Mean nearest-neighbour distance and density for crystals of space group Pmm2 that contain oxygen: calculated values

The following table holds calculated values of the mean nearest-neighbour distance and density for 10 crystals of space group Pmm2 that contain oxygen. The calculations were done with PBEsol in Quantum ESPRESSO 7.5. The mean atomic mass in the table was not calculated but follows from the formula of each crystal.

| crystal | mean nearest-neighbour distance (Å) | mean atomic mass (u) | density (g/cm³) |
|---|---|---|---|
| Sr2ZrSnO6 | 2.18 | 48 | 5.81 |
| BaCaZr2O6 | 2.15 | 46 | 5.28 |
| BaCaHf2O6 | 2.15 | 63 | 7.45 |
| Sr2HfTiO6 | 2.08 | 50 | 6.39 |
| ScNbPb2O6 | 2.04 | 65 | 7.89 |
| SrCaZrTiO6 | 2.03 | 36 | 4.61 |
| BaCaTi2O6 | 2.02 | 37 | 5.02 |
| ZrTiSn2O6 | 1.99 | 47 | 5.82 |
| LiTi2AlO6 | 1.79 | 23 | 2.85 |
| BNO2 | 1.43 | 14 | 2.56 |

Where the density is higher, the mean atomic mass is mostly higher too. Against this tendency, ZrTiSn2O6 has a higher density than Sr2ZrSnO6 (5.82 g/cm³ against 5.81 g/cm³) and still a lower mean atomic mass (47 u against 48 u). The highest density in the table is found for ScNbPb2O6 (7.89 g/cm³), and the lowest for BNO2 (2.56 g/cm³). When one element is exchanged for heavier members of the same group, as in BaCaTi2O6 5.02 g/cm³, BaCaZr2O6 5.28 g/cm³, BaCaHf2O6 7.45 g/cm³, the density rises at each step.